### Ionisation energy and electron affinity across films that contain carbon

For 10 films that contain carbon, the table gives the ionisation energy and electron affinity as HSE06 calculations in VASP 6.6.1 yield them. All calculations start from structures that PBE had already relaxed.

| crystal | crystal structure | film | ionisation energy (eV) | electron affinity (eV) |
|---|---|---|---|---|
| KCaCO3F(11-20) | P-6m2 | 12.9 Å | 7.0 | 1.51 |
| MgCO3(110) | Pnma | 9.4 Å | 7.9 | 2.09 |
| ZrSiC2(11-20) | P6_3mc | 8.3 Å | 4.1 | 2.38 |
| HfC(110) | zinc blende | 10.7 Å | 3.6 | 2.77 |
| TiC(110) | zinc blende | 11.7 Å | 3.9 | 3.09 |
| Si2TeC2O7(010) | – | 8 Å, Te at the surface | 5.9 | 3.35 |
| Al2CS(11-20) | R3m | 6.9 Å | 5.3 | 3.41 |
| Al4TeSeC2(11-20) | – | 7 Å, Se at the surface | 5.4 | 3.77 |
| SiPbC2(11-20) | P3m1 | 5.1 Å | 5.0 | 4.17 |
| SiCO4(110) | C222_1 | 13.5 Å | 10.0 | 4.95 |

The ionisation energy ranges from 3.6 eV for HfC(110) to 10.0 eV for SiCO4(110). In this set, the ionisation energy does not follow the electron affinity in any recognizable way. Of the crystals in the table, 4 contain oxygen. Their mean ionisation energy is 7.7 eV, against 4.5 eV for the remainder.